Calculated lattice parameter a, Debye temperature, Poisson's ratio and Young's modulus of crystals of space group P4/nmm that contain germanium

Using UPET 0.3.1 and PET-OMAD-S, we calculated the lattice parameter a, Debye temperature, Poisson's ratio and Young's modulus for 7 crystals of space group P4/nmm that contain germanium, and the table shows the results.

```
crystal   a (Å)  elastic Debye temperature (K)  Poisson's ratio  Young's modulus (GPa)
TaSiGe    3.447                            401            0.260                  229.5
HfGeS     3.586                            367            0.260                  189.5
HfGeSe    3.674                            328            0.250                  170.4
LiBe2Ge2  3.747                            428            0.268                   98.8
HfGeTe    3.844                            286            0.257                  143.2
NaBe2Ge2  3.869                            413            0.259                   97.9
Mg2Ge     4.191                            364            0.248                   74.6
```

Mg2Ge has the largest lattice parameter a in the table, at 4.191 Å, and TaSiGe the smallest, at 3.447 Å. A higher Young's modulus mostly comes with a smaller lattice parameter a. HfGeTe and LiBe2Ge2 go against this trend. HfGeTe has the higher Young's modulus (143.2 GPa against 98.8 GPa), yet its lattice parameter a is larger, at 3.844 Å against 3.747 Å. Swap one element for the next one down its group, and the lattice parameter a goes up every time: HfGeS 3.586 Å, HfGeSe 3.674 Å, HfGeTe 3.844 Å.